Formation energy, density of states near the Fermi level and density for a set of crystals of three elements

Below are formation energy, density of states near the Fermi level and density for 11 crystals of three elements, as obtained from calculations with rev-vdW-DF2 in Quantum ESPRESSO 7.5. The mean atomic mass is not a calculated result. It follows from the chemical formula.

| crystal | formation energy (eV/atom) | DOS within 0.2 eV of the Fermi level (states/eV per atom) | density (g/cm³) | mean atomic mass (u) |
|---|---|---|---|---|
| TiSiC2 (P-6m2) | 0.2025 | 0.1 | 3.63 | 24.99 |
| Si2Ge3C3 (P3m1) | 0.2576 | 0.2 | 4.46 | 38.76 |
| Sc2Ge2Te5 (R3m) | −0.7063 | 0.2 | 5.59 | 97.02 |
| NbBSe (R-3m) | −0.8669 | 0.3 | 6.72 | 60.90 |
| Cd4Se3S (P4/mmm) | −0.5116 | 0.3 | 6.70 | 89.83 |
| Al2PN (P-3m1) | −0.3668 | 0.3 | 3.45 | 24.74 |
| SiTe3S (Cm) | 0.0358 | 0.3 | 5.26 | 88.59 |
| WSnSe4 (P-6m2) | −0.2246 | 0.3 | 7.42 | 103.07 |
| ZnGeSe (P3m1) | −0.0739 | 0.3 | 6.06 | 72.33 |
| MoSnS4 (P2/m) | −0.5481 | 0.4 | 4.59 | 57.15 |
| PdMoTe4 (P-3m1) | −0.0785 | 0.6 | 7.74 | 118.80 |

PdMoTe4 has the highest density, at 7.74 g/cm³. Al2PN has the lowest, at 3.45 g/cm³. The data show a tendency for density to increase with mean atomic mass: entries with a higher mean atomic mass mostly have a higher density. Compared with NbBSe, Sc2Ge2Te5 has a higher mean atomic mass (97.02 u against 60.90 u) but a lower density (5.59 g/cm³ against 6.72 g/cm³), contrary to the tendency. Its heavier atoms would make Sc2Ge2Te5 denser than NbBSe if both packed equally tightly. They do not: the volume per atom of Sc2Ge2Te5 is 28.8 Å³, that of NbBSe 15.0 Å³, and this is what makes Sc2Ge2Te5 the less dense crystal.